### Calculated distance to the site's neighbours, substitution energy and change in volume per atom for point defects in crystals that contain silicon

Here are 7 point defects in crystals that contain silicon. The columns show distance to the site's neighbours, substitution energy and change in volume per atom. These are calculated values. The method is PBEsol, and the program is the unnamed code.

| crystal | crystal structure | defect | mean distance to neighbours (Å) | substitution energy (eV) | change in volume (%) |
|---|---|---|---|---|---|
| Si7Ge | Pm | B-doped, cell of 32 atoms | 2.0674 | 0.63 | −2.9 |
| Ba2SrSi6 | P-1 | K-doped, cell of 36 atoms | 3.6531 | 1.52 | 0.1 |
| Si | Cmcm | Cl-doped, cell of 60 atoms | 2.8438 | 1.71 | 0.1 |
| CoSi | P2_13 | Fe-doped, cell of 32 atoms | 2.5286 | 1.95 | 0.5 |
| Pt2SiGe | P2_1/m | Bi-doped, cell of 32 atoms | 2.8417 | 2.20 | 3.2 |
| WSi2 | I4/mmm | Au-doped, cell of 27 atoms | 2.6613 | 2.75 | 2.0 |
| WSiGe | Cm | Bi-doped, cell of 36 atoms | 2.7940 | 3.57 | 2.7 |

The top value of the change in volume per atom belongs to Bi-doped Pt2SiGe: 3.2 %. The bottom value belongs to B-doped Si7Ge: −2.9 %. The substitution energy and the change in volume per atom tend to rise together. A higher substitution energy usually comes with a larger change in volume per atom. Some crystals may not follow. An exception is Au-doped WSi2 compared with Bi-doped Pt2SiGe. Its substitution energy is higher: 2.75 eV versus 2.20 eV. Its change in volume per atom is smaller: 2.0 % versus 3.2 %.

Each defect is neutral. The energies assume that atoms go to or come from the pure elements.